Computed maximum atomic spin moment and gap between filled and empty levels of point defects in crystals that contain selenium

We report the maximum atomic spin moment and gap between filled and empty levels of 10 point defects in crystals that contain selenium. All values were computed with HSE06+D3(BJ) in VASP. The crystal structures were relaxed beforehand with PBEsol.

```
crystal,crystal structure,defect,max. spin moment of an atom (μB),gap between filled and empty levels (eV)
CdHgSeS,R3m,"Au-doped, cell of 28 atoms",0.29,0.0
CdSe,zinc blende,"In-doped, cell of 32 atoms",0.07,0.0
Gd2SeO2,P-3m1,25% F,6.84,0.2
Ga2In2TeSe3,–,"8.33% As, sheet",0.15,0.3
Ga2SeS,–,"Ga vacancy (next to 1 Ga and 3 S), sheet, cell of 35 atoms",0.12,0.4
GaSe,–,"Sn-doped, sheet, cell of 36 atoms",0.16,0.4
Mg4TeSe3,P-43m,"Sb-doped, cell of 32 atoms",0.30,0.6
Ba2GeTe2Se2,P2_1/m,"Bi-doped, cell of 28 atoms",0.46,0.8
Li4PbSe2I2,P4/mmm,25% Sb,0.27,1.0
SrSe,I4/mmm,"H interstitial, +3% biaxial strain in the (001) plane, cell of 33 atoms",0.24,1.5
```

No systematic dependence of the maximum atomic spin moment on the gap between filled and empty levels appears in these data. The maximum atomic spin moment spans from 0.07 μB for In-doped CdSe to 6.84 μB for Gd2SeO2 with 25% F.